# Band gap, density and volume per atom across crystals of space group R-3m that contain nitrogen

For this table we took 7 crystals of space group R-3m that contain nitrogen and ran r2SCAN calculations in the unnamed plane-wave code to get their band gap, density and volume per atom. Unlike the other columns, the mean atomic mass needed no calculation, since the formula fixed it.

```
crystal  band gap (eV)  density (g/cm³)  volume per atom (Å³)  mean atomic mass (u)
LuGaN2            1.91            9.965                11.361                  68.2
ZnSnN2            1.19            7.872                11.186                  53.0
ScAlN2            1.18            4.227                 9.816                  25.0
LuAlN2            1.04            8.835                10.806                  57.5
MgIn2N2           0.60            6.433                14.557                  56.4
BN                0.00            2.182                 9.445                  12.4
Zr3N2             0.00            6.884                14.554                  60.3
```

On the whole, mean atomic mass and density moved together here. Where the mean atomic mass was higher, the density was mostly higher. An exception we marked was MgIn2N2. Its mean atomic mass of 56.4 u was higher than the 53.0 u of ZnSnN2, but its density of 6.433 g/cm³ came out lower than the 7.872 g/cm³ of ZnSnN2. The lower density of MgIn2N2 compared with ZnSnN2 came entirely from volume. Its atoms took up 14.557 Å³ each, against 11.186 Å³ for ZnSnN2, which outweighed their greater mass.